This table holds 12 crystals of space group Cmmm. Its columns give the mean nearest-neighbour distance and density. All values came from PBEsol calculations in the unnamed plane-wave code.

```
crystal	mean nearest-neighbour distance (Å)	density (g/cm³)
Co3NiSi8	2.293	5.07
ZrNb2Pb3O9	2.185	8.54
ThYNi4B4C2	1.864	7.89
Ti3GeO8	1.919	4.71
TiMo	2.640	7.76
AlWSe2S2	2.385	5.96
KBiF4	2.309	4.40
TiTa4Al18W	2.686	6.47
Al5Co2Ru3	2.489	7.39
HfSnO4	2.074	8.09
Ti4C3O	2.119	5.16
Ni3RuSi8	2.344	5.16
```

The mean nearest-neighbour distance ranged from 1.864 Å for ThYNi4B4C2 to 2.686 Å for TiTa4Al18W. In these crystals, the density did not follow the mean nearest-neighbour distance in any clear way.